Crystals that contain hafnium, calculated minimum direct gaps

For 12 crystals that contain hafnium, the minimum direct gaps below were calculated with TPSS using VASP 6.6.1. Structures had been relaxed with PBEsol before these calculations. The mean atomic mass is taken from the formula, not from any calculation.

```
crystal             mean atomic mass (u)  minimum direct gap (eV)
HfSnPb2O6 (P4/mmm)                 80.76                     2.53
HfTiPb2O6 (P4/mmm)                 73.68                     2.32
HfO2 (Pbca)                        70.16                     4.46
HfO2 (P2_1/c)                      70.16                     4.19
BaSrHf2O6 (P4/mmm)                 67.79                     4.05
Ba2ZrHfO6 (P4/mmm)                 64.04                     3.66
Ce2HfO6 (P-3m1)                    61.64                     1.83
Hf2TiO6 (P-3m1)                    55.65                     2.15
HfGeO4 (I4_1/a)                    52.52                     4.45
ZrHfGeSnO8 (I-4)                   49.09                     3.76
HfSiO4 (P-6m2)                     45.10                     5.16
ZrHfTiGeO8 (I-4)                   43.18                     3.62
```

In this table, the mean atomic mass does not follow the minimum direct gap in any clear way. Of these crystals, HfSiO4 has the largest minimum direct gap, at 5.16 eV, and Ce2HfO6 the smallest minimum direct gap, at 1.83 eV.